# Point defects in crystals that contain tungsten, calculated change in volume per atom and distance to the site's neighbours

Below are 13 point defects in crystals that contain tungsten with their change in volume per atom and distance to the site's neighbours. Each value was computed in GPAW 26.7.0 at the PBE+D3(BJ) level.

```
crystal    crystal structure                                                                defect  change in volume (%)  mean distance to neighbours (Å)
NbWSeS3                 P3m1                                                              16.7% Br                 1.069                             2.66
WMo3Te8                   Pm                                                              12.5% Sb                -1.105                             2.81
ReWSeS3                 P3m1                                                               16.7% P                -0.505                             2.43
NbWTe2Se2               P3m1                                            As-doped, cell of 24 atoms                -0.157                             2.55
WMoSe3S                 P3m1                                                                25% Bi                 3.332                             2.83
VWS4                   P-6m2                                                                25% Br                 5.275                             2.51
WMo3S8                    Cm                                                              12.5% Cl                 0.682                             2.51
VWMo2S8                 Pmm2                                                              6.25% As                -0.360                             2.55
WMoTe2S2                  Pm                                                              12.5% Sb                 1.260                             2.72
TaWSe4                 P-6m2  Sb-doped, +0.5% biaxial strain in the (0001) plane, cell of 24 atoms                -1.409                             2.74
NbWTe2S2                P3m1                                                                25% Bi                -0.368                             3.10
W4TeS7                  P3m1                                             P-doped, cell of 36 atoms                -0.858                             2.42
W2SeS3                  P3m1                                                               16.7% P                -0.638                             2.42
```

No clear trend links the distance to the site's neighbours to the change in volume per atom here. Group 1: the 10 crystals that contain sulfur, mean change in volume per atom 0.889 %. Group 2: all others, mean change in volume per atom -0.890 %.